### Crystals that contain cobalt: degree of spin polarisation near the Fermi level and net spin moment per atom

Quantum ESPRESSO 7.5 calculations at the RPBE level were carried out for 9 crystals that contain cobalt, and the resulting degree of spin polarisation near the Fermi level and net spin moment per atom are tabulated below. Structural relaxation was carried out in advance with PBEsol.

```
crystal            degree of spin polarisation (%)  net moment per atom (μB)
Co3Au3Ru2 (P4mm)                             34.24                       1.0
CoSi (Pmmn)                                  10.01                       0.2
Fe5Co4Ni (P4/mmm)                            67.65                       2.1
YCo5 (P6/mmm)                                78.38                       1.2
Co4NiRu5 (P4/mmm)                            35.79                       0.7
MnAlCoNi (P4mm)                              28.32                       1.1
Fe2Co3Pt3 (P4mm)                             46.16                       1.5
Co3MoGe4 (R3)                                15.40                       0.1
CoNiCu2 (P4mm)                               55.92                       0.5
```

The net spin moment per atom is mostly larger where the degree of spin polarisation near the Fermi level is higher. Against this trend, the net spin moment per atom of CoNiCu2 (0.5 μB) is smaller than that of MnAlCoNi (1.1 μB), even though the degree of spin polarisation near the Fermi level of CoNiCu2 (55.92 %) is higher than that of MnAlCoNi (28.32 %). Of all entries, the net spin moment per atom is largest for Fe5Co4Ni (2.1 μB) and smallest for Co3MoGe4 (0.1 μB).